### The formation energy and effective electron mass of crystals of space group Pm that contain sulfur

Here we turn to 13 crystals of space group Pm that contain sulfur. Their formation energy and effective electron mass, as calculated with r2SCAN in GPAW, are listed in the table that follows. The mean atomic mass listed in the table follows from the formula of each crystal and does not depend on the calculations.

| crystal | formation energy (eV/atom) | electron mass (mₑ) | mean atomic mass (u) |
|---|---|---|---|
| Bi4Se3SI4 | -0.57 | 0.365 | 134 |
| Bi4SeS3I4 | -0.58 | 0.389 | 127 |
| ZnPb3SeS3 | -0.59 | 0.621 | 108 |
| Cd5Te3SeS | -0.62 | 0.098 | 106 |
| Cd10Te3Se5S2 | -0.69 | 0.097 | 98 |
| Cd6TeSe3S2 | -0.73 | 0.105 | 92 |
| Cd4TeSeS2 | -0.72 | 0.113 | 90 |
| ZnCd2HgS4 | -0.70 | 0.126 | 77 |
| ZnCd3SeS3 | -0.84 | 0.148 | 72 |
| Mg2BeCd2HgS6 | -1.03 | 0.228 | 56 |
| Zn4SeS3 | -0.96 | 0.182 | 55 |
| Mg3CdSe2S2 | -1.37 | 0.227 | 51 |
| Zr3Si4SnS2O14 | -2.72 | 0.847 | 33 |

Within this set of crystals, the effective electron mass and the mean atomic mass vary without any clear connection between them. If we separate out the 8 crystals that contain cadmium, their mean effective electron mass comes to 0.143 mₑ, compared with 0.481 mₑ for the others.